The table lists the density and mean nearest-neighbour distance of 9 crystals of space group C2/m, calculated with MACE-MPA-0 in MACE. The column of mean atomic mass is derived from the formula alone.

| crystal | mean atomic mass (u) | density (g/cm³) | mean nearest-neighbour distance (Å) |
|---|---|---|---|
| Si3C2 | 21.7 | 3.04 | 1.902 |
| LiNiO2 | 24.4 | 4.63 | 1.963 |
| YSc3In2P2N4 | 47.6 | 5.24 | 2.296 |
| Zr4Hf2C3N3 | 66.7 | 8.83 | 2.296 |
| Ge3Sn | 84.1 | 5.30 | 2.532 |
| Mg3SnPb2Se6 | 90.0 | 5.93 | 2.861 |
| Cd2Ni3Sn2 | 91.2 | 8.32 | 2.586 |
| Co3Bi2S2 | 94.1 | 8.65 | 2.317 |
| RhIr3 | 169.9 | 19.75 | 2.710 |

The mean nearest-neighbour distance tends to be larger where the mean atomic mass is higher. An exception: the mean atomic mass of Co3Bi2S2 is higher than that of Mg3SnPb2Se6 (94.1 u against 90.0 u), but its mean nearest-neighbour distance is smaller (2.317 Å against 2.861 Å). Mean nearest-neighbour distance: maximum 2.861 Å (Mg3SnPb2Se6), minimum 1.902 Å (Si3C2). Some of these crystals exist only on paper, and calculations of this kind do not show which of them can be made.